The table lists the density, mean nearest-neighbour distance and band gap of 13 crystals that contain beryllium. All values were calculated with WC in SIESTA 5.4.2. The band gaps here come from WC. They are usually smaller than measured band gaps.

| crystal | structure | density (g/cm³) | mean nearest-neighbour distance (Å) | band gap (eV) |
|---|---|---|---|---|
| LiBeBi | P4/nmm | 6.600 | 2.71 | 0.313 |
| CaBe2Ge2 | P4/nmm | 4.327 | 2.47 | 0.000 |
| La2Be3As4 | P-6m2 | 4.730 | 2.37 | 0.000 |
| HfBeSi | P6_3/mmc | 8.605 | 2.34 | 0.000 |
| Y2Be3As4 | P-6m2 | 4.389 | 2.33 | 0.000 |
| ZnBe3Se4 | P3m1 | 4.644 | 2.25 | 2.729 |
| Be3Hg2SeS4 | R3m | 5.614 | 2.24 | 0.000 |
| Be3HgSeS3 | P3m1 | 4.844 | 2.17 | 1.196 |
| Be12Co | I4/mmm | 2.740 | 2.10 | 0.000 |
| BeCdNCl | P3m1 | 4.167 | 1.89 | 0.567 |
| BeHg3O4 | I-42m | 10.089 | 1.88 | 0.000 |
| BeGa2O4 | P2_1/m | 4.410 | 1.75 | 2.619 |
| BeCo3O4 | I-42m | 5.321 | 1.75 | 0.000 |

Compare ZnBe3Se4 with Be3Hg2SeS4. Their mean nearest-neighbour distances nearly match, 2.25 Å against 2.24 Å. Their band gaps, 2.729 eV and 0.000 eV, are clearly apart. No clear tendency links the mean nearest-neighbour distance to the band gap here.